Maximum atomic spin moment and degree of spin polarisation near the Fermi level calculated for crystals that contain cobalt

The following table summarizes the maximum atomic spin moment and degree of spin polarisation near the Fermi level of 18 crystals that contain cobalt, as calculated with FLEUR MaX-R8.1 at the PBEsol level. Prior to these calculations, all structures were relaxed at the r2SCAN level.

```
crystal        structure  max. spin moment of an atom (μB)  degree of spin polarisation (%)
NbCo2Ni           P4/mmm                             0.422                            57.07
TiAl3Co3Mo          R-3m                             0.478                             8.42
Al4CoPtRh2        P4/mmm                             0.478                            14.29
AlCoCu      half-Heusler                             0.623                            39.86
TiTaCoRu            P4mm                             1.236                            12.57
AlCoNi      half-Heusler                             1.383                            72.10
CoAu2Sn          Heusler                             1.641                            71.10
CoNi3           P6_3/mmc                             1.800                            78.95
CoPdPtRu            Pmmm                             1.872                            13.77
CrCo2Ge          Heusler                             2.016                            98.74
CoPd3           P6_3/mmc                             2.137                            73.35
CoPd3               C2/c                             2.144                            72.71
Fe7Co              Fm-3m                             2.625                            63.70
Fe2CoSi            F-43m                             2.627                            47.95
Fe2CoGe            F-43m                             2.671                            17.19
Fe4Co5Ni          P4/mmm                             2.767                            65.46
Fe2CoPb            F-43m                             2.779                            44.08
InFeCo2          Heusler                             2.841                             8.69
```

Within this set, the degree of spin polarisation near the Fermi level and the maximum atomic spin moment appear to be unrelated. The mean degree of spin polarisation near the Fermi level amounts to 68.39 % for the 4 crystals that contain nickel and to 41.89 % for the others. The lowest degree of spin polarisation near the Fermi level is obtained for TiAl3Co3Mo, with 8.42 %, and the highest for CrCo2Ge, with 98.74 %.